# Computed bulk modulus, density of states near the Fermi level, shear modulus and formation energy for a set of crystals of space group P-3m1

The table below gives the bulk modulus, density of states near the Fermi level, shear modulus and formation energy for 9 crystals of space group P-3m1. All values were obtained from PBE calculations carried out in the unnamed plane-wave code.

```
crystal    bulk modulus (GPa)  DOS within 0.2 eV of the Fermi level (states/eV per atom)  shear modulus (GPa)  formation energy (eV/atom)
Ru2W                    286.4                                                        1.0                   82                        0.21
Mn2Pd                    93.8                                                        1.0                   53                        0.17
Fe3Co2Ni                183.6                                                        1.2                   38                       −0.01
NiCu3Pt2                186.7                                                        0.7                   74                       −0.07
SrAl2GaSi                51.3                                                        0.3                   26                       −0.23
BaCaSi4                  55.4                                                        0.3                   35                       −0.36
YNbBe2Si2               125.4                                                        0.2                  102                       −0.56
HfNbAlC                 152.3                                                        0.3                  112                       −0.64
TiTaN2                  288.4                                                        0.6                  199                       −1.17
```

Among the crystals considered, TiTaN2 has the highest bulk modulus (288.4 GPa), whereas SrAl2GaSi has the lowest bulk modulus (51.3 GPa). A higher bulk modulus is, for most of the crystals, accompanied by a higher shear modulus. Comparing Ru2W and HfNbAlC shows a deviation from this behaviour, since Ru2W combines a higher bulk modulus (286.4 GPa against 152.3 GPa) with a shear modulus that is lower (82 GPa against 112 GPa). A mean bulk modulus of 77.4 GPa is found for the 3 crystals that contain silicon, and one of 198.5 GPa for all others.

Whether all of these crystals can actually be made is not something these calculations can show, and some are known only on paper.